The table below lists the change in volume per atom, substitution energy and distance to the site's neighbours of 11 magnesium-doped crystals that contain phosphorus, all calculated with MACE-MPA-0 in MACE 0.3.16.

| crystal | crystal structure | defect | change in volume (%) | substitution energy (eV) | mean distance to neighbours (Å) |
|---|---|---|---|---|---|
| Al2AsP | R3m | Mg-doped, cell of 28 atoms | 2.02 | 0.47 | 2.5592 |
| AlGa2AsP2 | P3m1 | Mg-doped, cell of 24 atoms | 1.57 | 0.62 | 2.5357 |
| GaAlP2 | P3m1 | Mg-doped, cell of 36 atoms | 1.13 | 0.39 | 2.4983 |
| Al3GaSbAs2P | Pm | Mg-doped, cell of 32 atoms | 1.05 | 0.25 | 2.6269 |
| Ga2In6As7P | Pm | Mg-doped, cell of 32 atoms | 0.94 | -0.31 | 2.6130 |
| AlInP2 | P-4m2 | Mg-doped, cell of 32 atoms | 0.78 | 0.26 | 2.5232 |
| AlGaIn4P6 | Cm | Mg-doped, cell of 48 atoms | -0.51 | -0.61 | 2.5311 |
| Al3In2AsP4 | R3m | Mg-doped, cell of 40 atoms | -0.55 | -0.59 | 2.4979 |
| InP | rock salt | Mg-doped, cell of 32 atoms | -0.64 | -0.58 | 2.7628 |
| GaInP2 | P-4m2 | Mg-doped, cell of 32 atoms | -0.71 | -0.69 | 2.5305 |
| In4SbAsP2 | R3m | Mg-doped, cell of 32 atoms | -0.71 | -0.72 | 2.6585 |

No crystal in the table exceeds the substitution energy of Mg-doped AlGa2AsP2, which is 0.62 eV, and none falls below that of Mg-doped In4SbAsP2, which is -0.72 eV. The substitution energy and the change in volume per atom broadly rise together: the crystals with a higher substitution energy are, for the most part, those with a larger change in volume per atom. This does not hold for every pair. Although the substitution energy of Mg-doped InP (-0.58 eV) is higher than that of Mg-doped AlGaIn4P6 (-0.61 eV), the change in volume per atom of Mg-doped InP is smaller: -0.64 % against -0.51 %. If we group together the 7 crystals that contain indium, their substitution energies average -0.46 eV. The other crystals average 0.43 eV.